Computed change in volume per atom and distance to the site's neighbours for a set of point defects in crystals that contain magnesium

Calculations with PBEsol in the unnamed code gave the change in volume per atom and distance to the site's neighbours of 8 point defects in crystals that contain magnesium, which the table reports.

| crystal | crystal structure | defect | change in volume (%) | mean distance to neighbours (Å) |
|---|---|---|---|---|
| Mg2ZnSe2S | Cmc2_1 | Cd-doped, cell of 48 atoms | 1.0 | 2.557 |
| MgRhF6 | R-3 | Sb-doped, cell of 32 atoms | 1.4 | 1.900 |
| Mg2BiAsO6 | Cmcm | 4.17% P | 2.3 | 2.200 |
| MgV2O6 | Amm2 | P-doped, cell of 36 atoms | 0.3 | 2.151 |
| Mg4Ag3Au | Im-3m | Cd-doped, cell of 32 atoms | 0.2 | 2.869 |
| MgAl2O4 | spinel | S-doped, cell of 56 atoms | 2.2 | 2.269 |
| MgHgS2 | Cm | Cu-doped, cell of 32 atoms | -1.7 | 2.278 |
| Mg6ZnCrO8 | P4/mmm | N-doped, cell of 32 atoms | -0.6 | 2.061 |

In the table, the change in volume per atom of Mg2BiAsO6 with 4.17% P (2.3 %) is the largest, and that of Cu-doped MgHgS2 (-1.7 %) the smallest. Within this table, knowing the distance to the site's neighbours of a crystal does not indicate its change in volume per atom. A similar distance to the site's neighbours does not imply a similar change in volume per atom: S-doped MgAl2O4 has 2.269 Å and 2.2 %, Cu-doped MgHgS2 has 2.278 Å and -1.7 %.